# Calculated maximum shift of a host atom and defect formation energy for point defects in crystals that contain germanium

Here are 7 point defects in crystals that contain germanium. The columns show maximum shift of a host atom and defect formation energy. These are calculated values. The method is PET-OMAD-S, and the program is UPET.

```
crystal    crystal structure                                                                       defect  max. shift of a host atom (Å)  defect formation energy (eV)
Zn4SiGeO8                I-4                                            Zn interstitial, cell of 29 atoms                            1.2                          3.29
Si4GeC3                P-43m                                           C-on-Si antisite, cell of 32 atoms                            0.3                          3.13
GeTe                     R3m  Ge interstitial, −1.6% biaxial strain in the (0001) plane, cell of 33 atoms                            0.6                          1.96
SiGe                    C2/m   Cu interstitial, −1% biaxial strain in the (11-20) plane, cell of 37 atoms                            0.1                          1.54
Si7Ge3                    Cm                                             H interstitial, cell of 31 atoms                            0.5                          1.24
Si4GeSn                  P-1                                          Si-on-Ge antisite, cell of 36 atoms                            0.0                          0.03
SiGe11                    Cm                                            Li interstitial, cell of 37 atoms                            0.1                         -0.19
```

A larger maximum shift of a host atom mostly goes with a higher defect formation energy. The link is not strict. The Ge interstitial in GeTe and the C-on-Si antisite in Si4GeC3 break this trend. The Ge interstitial in GeTe has the larger maximum shift of a host atom of the two, 0.6 Å against 0.3 Å. Yet its defect formation energy is lower: 1.96 eV against 3.13 eV. The top value of the maximum shift of a host atom belongs to the Zn interstitial in Zn4SiGeO8: 1.2 Å. The bottom value belongs to the Si-on-Ge antisite in Si4GeSn: 0.0 Å. All defects here carry no charge. Atoms are exchanged with the pure elements.